Below are 17 crystals of three elements. Their minimum direct gap, density and mean nearest-neighbour distance were calculated using optB86b-vdW as implemented in VASP. Note on the columns: the mean atomic mass is taken from the formula, not calculated.

| crystal | mean atomic mass (u) | minimum direct gap (eV) | density (g/cm³) | mean nearest-neighbour distance (Å) |
|---|---|---|---|---|
| NaHF2 (R-3m) | 15.50 | 7.2 | 2.2 | 1.438 |
| BAsO4 (I-4) | 24.95 | 4.7 | 3.6 | 1.519 |
| GaAlN2 (P3m1) | 31.18 | 2.8 | 4.7 | 1.915 |
| InAlN2 (P3m1) | 42.45 | 0.9 | 5.4 | 1.960 |
| SrCu2O2 (I4_1/amd) | 49.34 | 1.9 | 5.6 | 1.970 |
| BaTiO3 (R3m) | 46.64 | 2.6 | 6.0 | 2.073 |
| TiGeO3 (cubic perovskite) | 33.70 | 2.2 | 4.8 | 2.093 |
| SrMg2O3 (Immm) | 30.70 | 3.4 | 4.1 | 2.128 |
| BaMg2O3 (Immm) | 38.99 | 3.4 | 4.9 | 2.155 |
| AlIn3N4 (R-3m) | 53.43 | 0.8 | 7.6 | 2.244 |
| Sc2InN3 (P-3m1) | 41.13 | 2.1 | 5.8 | 2.260 |
| AlInP2 (R3m) | 50.94 | 1.5 | 3.7 | 2.417 |
| PtSeS (P3m1) | 102.04 | 0.7 | 8.3 | 2.465 |
| AlInAs2 (R3m) | 72.91 | 0.4 | 4.7 | 2.515 |
| MoTeS (R3m) | 85.20 | 1.4 | 6.7 | 2.528 |
| Sc4Te3Se3 (C2) | 79.95 | 0.8 | 5.1 | 2.734 |
| NaMgAs (P4/nmm) | 40.74 | 1.1 | 3.0 | 2.782 |

In most cases a crystal with a larger mean nearest-neighbour distance has a smaller minimum direct gap. Not every pair fits. BaMg2O3 has a mean nearest-neighbour distance of 2.155 Å and InAlN2 one of 1.960 Å, yet the minimum direct gap of BaMg2O3 (3.4 eV) is larger than that of InAlN2 (0.9 eV). NaMgAs and PtSeS go against the tendency too. Although the mean nearest-neighbour distance of NaMgAs (2.782 Å) is larger than that of PtSeS (2.465 Å), the minimum direct gap of NaMgAs (1.1 eV) is larger than that of PtSeS (0.7 eV). NaMgAs has the largest mean nearest-neighbour distance in the table (2.782 Å), and NaHF2 the smallest mean nearest-neighbour distance (1.438 Å).